The following table collects the calculated mean nearest-neighbour distance and lattice parameter c of 8 crystals of space group Cm. The calculations were carried out in Quantum ESPRESSO at the vdW-DF3-opt2 level.

| crystal | mean nearest-neighbour distance (Å) | c (Å) |
|---|---|---|
| In2TeSe | 2.7236 | 8.940 |
| Ba3SrCaO5 | 2.5258 | 8.387 |
| Ba2Sr2CaO5 | 2.4987 | 8.291 |
| Au2GeSe3 | 2.4953 | 6.850 |
| Zn3Al3Sb2AsSe3 | 2.4853 | 7.130 |
| BaSr3CaO5 | 2.4706 | 8.160 |
| Cu2GeSe3 | 2.3862 | 6.805 |
| Li2GeSe3 | 2.3610 | 6.784 |

- Crystals with a larger mean nearest-neighbour distance tend to have a larger lattice parameter c as well.
- An exception is Au2GeSe3 compared with BaSr3CaO5. Although Au2GeSe3 has the larger mean nearest-neighbour distance, 2.4953 Å against 2.4706 Å, its lattice parameter c of 6.850 Å is smaller than the 8.160 Å of BaSr3CaO5.
- With respect to the mean nearest-neighbour distance, the extremes are In2TeSe at 2.7236 Å and Li2GeSe3 at 2.3610 Å.